The table below lists the density, mean nearest-neighbour distance and formation energy of 17 crystals of space group P6/mmm. All values were calculated with SevenNet-0 in SevenNet 0.13.0.

| crystal | density (g/cm³) | mean nearest-neighbour distance (Å) | formation energy (eV/atom) |
|---|---|---|---|
| ZrB2 | 6.0 | 2.075 | −0.978 |
| ScB2 | 3.7 | 2.054 | −0.882 |
| YGa2 | 6.0 | 2.687 | −0.674 |
| YPt6B2 | 14.0 | 2.267 | −0.650 |
| CaPt6B2 | 13.5 | 2.260 | −0.541 |
| NaPt3B | 13.5 | 2.290 | −0.449 |
| YbPd5 | 10.7 | 2.743 | −0.436 |
| LuNi5 | 9.8 | 2.470 | −0.348 |
| BaSn5 | 6.5 | 3.199 | −0.333 |
| CaSi2 | 2.6 | 2.630 | −0.333 |
| BaGa5 | 5.8 | 2.880 | −0.330 |
| GdNi5 | 9.2 | 2.494 | −0.327 |
| YRh5 | 9.7 | 2.698 | −0.322 |
| CaZn5 | 5.7 | 2.721 | −0.241 |
| ScMn6Sn6 | 7.9 | 2.744 | −0.152 |
| CaCu5 | 6.5 | 2.578 | −0.129 |
| Zn2Bi | 8.4 | 2.772 | 0.182 |

Among these crystals, the mean nearest-neighbour distance is largest for BaSn5 (3.199 Å) and smallest for ScB2 (2.054 Å). As a rough trend, the formation energy is higher for crystals whose mean nearest-neighbour distance is larger.

An exception is BaSn5: its mean nearest-neighbour distance is larger than that of CaCu5 (3.199 Å against 2.578 Å), yet its formation energy is lower (−0.333 eV/atom against −0.129 eV/atom). YbPd5 and Zn2Bi are almost equal in mean nearest-neighbour distance, at 2.743 Å and 2.772 Å, yet they differ clearly in formation energy, which is −0.436 eV/atom for YbPd5 and 0.182 eV/atom for Zn2Bi.